We calculated the minimum direct gaps of 8 crystals that contain indium with PBE, using Quantum ESPRESSO. The table collects the results. Before these calculations, the structures had been relaxed with PBE+D3(BJ). Mean atomic mass comes straight from the formula, not from the calculations.

```
crystal	mean atomic mass (u)	minimum direct gap (eV)
LiInO2 (P4/nmm)	38.44	1.3
TaInCl8 (P2)	57.94	2.6
InS (C2/m)	73.44	1.4
In8Te2Se3S3 (P3m1)	94.18	0.2
InSe (C2/m)	96.90	1.0
InSe (P6_3/mmc)	96.90	0.4
InTe (P-6m2)	121.21	0.2
InTe (R3m)	121.21	0.2
```

Crystals with a larger minimum direct gap mostly have a lower mean atomic mass. InSe (C2/m) and In8Te2Se3S3 go against this. InSe (C2/m) has the larger minimum direct gap, 1.0 eV to 0.2 eV, while its mean atomic mass of 96.90 u is higher than the 94.18 u of In8Te2Se3S3.